The table lists 11 crystals of two elements together with their minimum direct gap and minimum optical phonon frequency. All values were calculated with PW91 in VASP 6.6.1.

\begin{tabular}{lrr}
\hline
crystal & minimum direct gap (eV) & min. optical phonon at Γ (cm⁻¹) \\
\hline
CaCl2 (fluorite) & 4.88 & 143.18 \\
ZrO2 (P4\_2/nmc) & 4.10 & 78.53 \\
Al2O3 (R3m) & 4.06 & 221.44 \\
Na2Te (antifluorite) & 2.05 & 132.94 \\
RuAs2 (Pnnm) & 0.76 & 125.13 \\
Si3Ge (P3m1) & 0.62 & 86.99 \\
SiGe (Pmma) & 0.61 & 99.17 \\
SiGe (Pmna) & 0.58 & 72.07 \\
Cu2O (Pn-3m) & 0.49 & 66.66 \\
Si7Ge (P-43m) & 0.42 & 119.64 \\
SiGe3 (R3m) & 0.18 & 67.58 \\
\hline
\end{tabular}

A tendency appears when we sort by the minimum direct gap. As the minimum direct gap becomes larger, the minimum optical phonon frequency mostly becomes higher. ZrO2 and RuAs2 run against this tendency. Although ZrO2 has the larger minimum direct gap (4.10 eV, compared with 0.76 eV for RuAs2), its minimum optical phonon frequency of 78.53 cm⁻¹ is lower than the 125.13 cm⁻¹ of RuAs2. The minimum direct gap hardly separates ZrO2 from Al2O3: 4.10 eV against 4.06 eV. The minimum optical phonon frequency separates them clearly: 78.53 cm⁻¹ against 221.44 cm⁻¹.